Calculations with PBEsol, performed in VASP, provide the formation energy, mean nearest-neighbour distance and density of 11 crystals that contain magnesium, which are shown in the table. The mean atomic mass is derived from the composition given by the formula, not from any calculation.

| crystal | structure | formation energy (eV/atom) | mean nearest-neighbour distance (Å) | mean atomic mass (u) | density (g/cm³) |
|---|---|---|---|---|---|
| MgHg2Se3 | C2 | -0.49 | 2.55 | 110 | 7.53 |
| MgHg3Se2S2 | Cm | -0.44 | 2.53 | 106 | 6.65 |
| Mg2Co3Pt3C2 | P-4m2 | -0.08 | 2.12 | 83 | 11.12 |
| LiMg2In2Ni3 | P-4m2 | -0.23 | 2.66 | 58 | 6.50 |
| Ca2MgCuPd | Imm2 | -0.36 | 2.79 | 55 | 4.13 |
| MgGaNi2 | Heusler | -0.34 | 2.53 | 53 | 7.05 |
| MgZnCd2F8 | Immm | -2.52 | 2.04 | 39 | 4.86 |
| Mg2Zn5CdO8 | Cm | -1.72 | 1.98 | 38 | 5.17 |
| LiMgHBr2 | P2/m | -1.11 | 2.33 | 38 | 3.23 |
| Mg2CdO3 | P3m1 | -2.09 | 2.02 | 35 | 4.35 |
| MgZnO2 | Cm | -2.10 | 1.97 | 30 | 4.26 |

- The density ranges from 3.23 g/cm³ for LiMgHBr2 to 11.12 g/cm³ for Mg2Co3Pt3C2.
- Crystals with a higher density tend to have a higher mean atomic mass as well, although the relation is not strict.
- The comparison of Mg2Zn5CdO8 with Ca2MgCuPd runs against this pattern. Although Mg2Zn5CdO8 has a higher density (5.17 g/cm³ versus 4.13 g/cm³), its mean atomic mass of 38 u is lower than that of Ca2MgCuPd (55 u).
- The lower density of Ca2MgCuPd compared with Mg2Zn5CdO8 comes from the space its atoms occupy. The volume per atom is 22.075 Å³ for Ca2MgCuPd and 12.355 Å³ for Mg2Zn5CdO8, which outweighs the heavier atoms of Ca2MgCuPd.